**Calculated lattice parameter a, Young's modulus and elastic constant C12 for crystals of space group P-6m2**

Below are lattice parameter a, Young's modulus and elastic constant C12 for 12 crystals of space group P-6m2. The values come from PBE+D3(BJ) calculations run in VASP.

\begin{tabular}{lrrr}
\hline
crystal & a (Å) & Young's modulus (GPa) & C12 (GPa) \\
\hline
B4PN3 & 2.7217 & 151 & 208 \\
InBAsN & 3.4873 & 66 & 148 \\
AlBAsN & 3.2540 & 116 & 144 \\
ZrWS4 & 3.3316 & 66 & 72 \\
ReTeS & 3.3150 & 59 & 63 \\
CrMoS4 & 3.0856 & 105 & 53 \\
WMoSe2S2 & 3.2139 & 110 & 45 \\
WMoSe4 & 3.2794 & 104 & 39 \\
MoTeSe & 3.3834 & 98 & 35 \\
GaSe & 3.7732 & 48 & 25 \\
GaInTeSe & 4.0558 & 40 & 20 \\
AlInTe2 & 4.1858 & 38 & 19 \\
\hline
\end{tabular}

208 GPa for B4PN3 is the highest elastic constant C12 listed. The lowest is 19 GPa, for AlInTe2. Mostly, the elastic constant C12 is higher in crystals whose Young's modulus is higher. The tendency does not always hold. For WMoSe2S2, the Young's modulus is higher than for InBAsN (110 GPa against 66 GPa), and still its elastic constant C12 is lower (45 GPa against 148 GPa). Also against the tendency: WMoSe4 has a higher Young's modulus than ReTeS (104 GPa and 59 GPa), while its elastic constant C12 is lower (39 GPa and 63 GPa). Mean elastic constant C12: 167 GPa for the 3 crystals that contain boron, 41 GPa for the others.

Some of these crystals exist only on paper. Calculations like these cannot tell which of them can be made.